Comparing band gaps across crystals of space group Pm that contain lead

In this section we compare 7 crystals of space group Pm that contain lead. With LAK in VASP, we calculate their band gaps, which the table lists. The crystal structures come from an earlier relaxation with r2SCAN. We obtain the mean atomic mass from the formula, not from the calculations. The calculations leave open whether each crystal can be made. Some of them are known only on paper.

```
crystal,mean atomic mass (u),band gap (eV)
Pd4Ge2SnPb,112.11,0.00
In3Ag3PbSb,124.63,0.00
Si2Ge3SnPbC,76.50,0.00
Si3Ge2PbC2,57.59,0.23
Si4Ge6SnPb,72.84,0.46
ZrTi2Pb3O9,63.50,2.64
ZrTiSnPb3O9,68.23,3.16
```

As a rule, the table shows a lower mean atomic mass for crystals whose band gap is larger. Compared with Si3Ge2PbC2, ZrTiSnPb3O9 goes against the trend. It has a larger band gap, 3.16 eV instead of 0.23 eV, and still its mean atomic mass of 68.23 u is higher than the 57.59 u of Si3Ge2PbC2. Averaged over the 4 crystals that contain germanium, the band gap is 0.17 eV. For the remaining crystals, the mean is 1.93 eV.